For 10 crystals that contain selenium, the mean nearest-neighbour distance and refractive index at 589 nm were calculated with HSE06 using VASP. The values are given below.

```json
[
  {"crystal": "Al2TeSeS", "structure": "Cc", "mean nearest-neighbour distance (Å)": 2.370, "refractive index at 589 nm": 2.431},
  {"crystal": "Mg3ZnSe2S2", "structure": "Pm", "mean nearest-neighbour distance (Å)": 2.431, "refractive index at 589 nm": 2.156},
  {"crystal": "AlGaTeSeS", "structure": "Cc", "mean nearest-neighbour distance (Å)": 2.377, "refractive index at 589 nm": 2.512},
  {"crystal": "CuAgHgSiSe4", "structure": "I-4", "mean nearest-neighbour distance (Å)": 2.406, "refractive index at 589 nm": 2.978},
  {"crystal": "MgPb2SeS2", "structure": "I4/mmm", "mean nearest-neighbour distance (Å)": 2.699, "refractive index at 589 nm": 3.760},
  {"crystal": "Mg4Se3O", "structure": "Pm-3m", "mean nearest-neighbour distance (Å)": 2.620, "refractive index at 589 nm": 2.360},
  {"crystal": "AlCuSe2", "structure": "P6_3/mmc", "mean nearest-neighbour distance (Å)": 2.340, "refractive index at 589 nm": 2.647},
  {"crystal": "Mg5HgSe2S4", "structure": "P3m1", "mean nearest-neighbour distance (Å)": 2.477, "refractive index at 589 nm": 2.236},
  {"crystal": "AlGaCu2Se4", "structure": "I-4", "mean nearest-neighbour distance (Å)": 2.415, "refractive index at 589 nm": 2.863},
  {"crystal": "Mg4SeO3", "structure": "Pm-3m", "mean nearest-neighbour distance (Å)": 2.319, "refractive index at 589 nm": 1.921}
]
```

The values of refractive index at 589 nm show no clear dependence on mean nearest-neighbour distance here.